Crystals that contain tantalum: bulk modulus and volume per atom

Below are 11 crystals that contain tantalum. The bulk modulus and volume per atom in the table come from PET-MAD-S 1.6 calculations run in UPET.

```
crystal             bulk modulus (GPa)  volume per atom (Å³)
TaVSe5 (P-1)                        50                  22.1
TaNb2Ge6 (C222)                    139                  16.1
TiTa2VSi8 (Cm)                     149                  14.0
Ta4Si3Ge (Pmmm)                    172                  16.1
Mg2TaN3 (C2/m)                     189                  10.4
TaNbC2 (Imm2)                      231                  11.6
Hf2TaNbN4 (P-6m2)                  243                  11.0
Hf4TaNb2C7 (Cm)                    245                  11.8
Ta5NbC3 (Cm)                       246                  13.9
TaWMoN3 (P3m1)                     286                  10.3
TaMo2N3 (P6_3/mmc)                 293                  10.3
```

TaVSe5 sits at the low end with a bulk modulus of 50 GPa, and TaMo2N3 at the high end with 293 GPa. The bulk modulus and the volume per atom tend to move in opposite directions in this table. The trend breaks for Ta5NbC3 and Mg2TaN3. Although Ta5NbC3 has the higher bulk modulus of the two (246 GPa and 189 GPa), its volume per atom is larger, at 13.9 Å³ against 10.4 Å³.